The table lists the effective electron mass and band gap of 6 crystals that contain platinum, calculated with LDA in GPAW. The crystal structures had been relaxed beforehand with r2SCAN+D3(BJ). The column of mean atomic mass is fixed by the composition and does not depend on the calculations.

| crystal | electron mass (mₑ) | band gap (eV) | mean atomic mass (u) |
|---|---|---|---|
| HfPtSe2S2 (Pm) | 0.396 | 0.5 | 99.27 |
| Pt2SnSe3S3 (P3m1) | 0.451 | 0.3 | 93.55 |
| PtSnSe2S2 (P2/m) | 0.518 | 0.6 | 89.31 |
| ZrPtSe2S2 (Pm) | 0.357 | 0.4 | 84.73 |
| PtO2 (CdI2 type) | 0.866 | 1.2 | 75.69 |
| PtSnS4 (C2/m) | 0.416 | 0.7 | 73.67 |

The mean atomic mass broadly decreases as the band gap increases across the table. HfPtSe2S2 is an exception: its band gap is larger than that of Pt2SnSe3S3 (0.5 eV against 0.3 eV), yet its mean atomic mass is higher (99.27 u against 93.55 u). The band gap ranges from 0.3 eV for Pt2SnSe3S3 to 1.2 eV for PtO2.

With LDA, calculated band gaps are usually smaller than the measured values.